## Zirconium-doped crystals: substitution energy, density of states near the Fermi level, distance to the site's neighbours and change in volume per atom

The table below lists the substitution energy, density of states near the Fermi level, distance to the site's neighbours and change in volume per atom of 9 zirconium-doped crystals, calculated with r2SCAN+SOC in the unnamed plane-wave code.

| crystal | crystal structure | defect | substitution energy (eV) | DOS within 0.4 eV of the Fermi level (states/eV per atom) | mean distance to neighbours (Å) | change in volume (%) |
|---|---|---|---|---|---|---|
| WN | WC type | Zr-doped, cell of 36 atoms | -3.84 | 0.49 | 2.241 | 1.0 |
| Au5Sn | R32 | Zr-doped, cell of 24 atoms | -1.95 | 0.32 | 2.912 | -0.3 |
| TaC | rock salt | Zr-doped, cell of 54 atoms | -0.84 | 0.30 | 2.279 | 0.5 |
| TaAl3 | I4/mmm | Zr-doped, cell of 36 atoms | -0.45 | 0.19 | 2.845 | 1.2 |
| Hf4Co7Ge6 | Im-3m | Zr-doped, cell of 34 atoms | -0.12 | 0.49 | 2.787 | 0.2 |
| TiAlCu2 | Heusler | Zr-doped, cell of 32 atoms | -0.10 | 0.41 | 2.685 | 1.5 |
| TiS | NiAs type | Zr-doped, cell of 36 atoms | -0.04 | 0.61 | 2.547 | 1.3 |
| HfB2 | P6/mmm | Zr-doped, cell of 24 atoms | 0.02 | 0.09 | 2.523 | 0.5 |
| Y5Si3 | P6_3/mcm | Zr-doped, cell of 32 atoms | 0.32 | 0.60 | 3.000 | -1.4 |

Among these crystals, the highest density of states near the Fermi level belongs to Zr-doped TiS, at 0.61 states/eV per atom, and the lowest to Zr-doped HfB2, at 0.09 states/eV per atom. Sorting the entries by substitution energy gives no recognizable pattern in the density of states near the Fermi level.